Here are the volume per atom and density of 10 crystals of space group P-3m1. None of these values is taken from experiment: each comes from my own PBEsol calculation in GPAW.

| crystal | volume per atom (Å³) | density (g/cm³) |
|---|---|---|
| Cs2NbF6 | 18.824 | 4.633 |
| LiTiTe2 | 22.268 | 5.779 |
| Sr2NbBiTe6 | 35.111 | 5.877 |
| Sn2PbS3 | 24.236 | 6.176 |
| Ti2NbN3 | 9.710 | 6.574 |
| In3Ni2 | 17.244 | 8.895 |
| Cu2Ag | 13.389 | 9.713 |
| Ta3Nb3B4C2 | 11.582 | 10.619 |
| RhRu2 | 13.425 | 12.577 |
| ZrTa5C6 | 11.222 | 13.170 |

In most cases, the crystal with the larger volume per atom has the lower density. Not every pair follows this. For RhRu2 the volume per atom is 13.425 Å³ and for Ti2NbN3 it is 9.710 Å³, so RhRu2 has the larger volume per atom, yet the density of RhRu2, 12.577 g/cm³, is higher than that of Ti2NbN3, 6.574 g/cm³.

Heavier atoms make RhRu2 the denser crystal, even with its larger volume per atom: the mean atomic mass is 101.7 u for RhRu2 and 38.4 u for Ti2NbN3. Likewise, Sr2NbBiTe6 has a larger volume per atom than Cs2NbF6 (35.111 Å³ against 18.824 Å³), but I find its density to be higher: 5.877 g/cm³ against 4.633 g/cm³. The mean atomic mass explains this. For Sr2NbBiTe6 it is 124.3 u, for Cs2NbF6 only 52.5 u, which outweighs the larger volume per atom of Sr2NbBiTe6 and makes Sr2NbBiTe6 the denser crystal. The volume per atom ranges from 9.710 Å³ for Ti2NbN3 up to 35.111 Å³ for Sr2NbBiTe6.